**Results for films that contain nitrogen: band gap, electron affinity and ionisation energy**

The table lists the band gap, electron affinity and ionisation energy of 8 films that contain nitrogen, calculated with LDA in VASP 6.6.1. All structures used here had been relaxed beforehand with r2SCAN.

```
crystal         crystal structure    film  band gap (eV)  electron affinity (eV)  ionisation energy (eV)
MgSiN2(11-20)                R-3m   7.1 Å            1.4                     3.1                    4.43
In3AsPN(11-20)               P3m1   7.9 Å            0.6                     4.7                    5.30
SrZn2N2(11-20)              P-3m1   7.1 Å            0.3                     3.4                    3.73
YScInN3(010)                 Imm2   9.4 Å            1.2                     3.0                    4.20
ScAlN2(110)                P4/mmm  19.3 Å            0.9                     3.0                    3.92
Ga5AsP3N(100)                Imm2   7.5 Å            0.4                     4.7                    5.15
MgGa2SiN4(100)              I-42m  11.4 Å            0.2                     6.0                    6.21
KCSN(010)                    Pbcm   6.6 Å            4.2                     2.1                    6.35
```

- The largest electron affinity was found for MgGa2SiN4(100), at 6.0 eV. The smallest electron affinity belonged to KCSN(010), at 2.1 eV.
- Band gap and electron affinity tended to move in opposite directions: where the band gap was larger, the electron affinity was mostly smaller.
- MgSiN2(11-20) was an exception when compared with ScAlN2(110). Its band gap was larger, 1.4 eV against 0.9 eV, and yet its electron affinity was larger, 3.1 eV against 3.0 eV.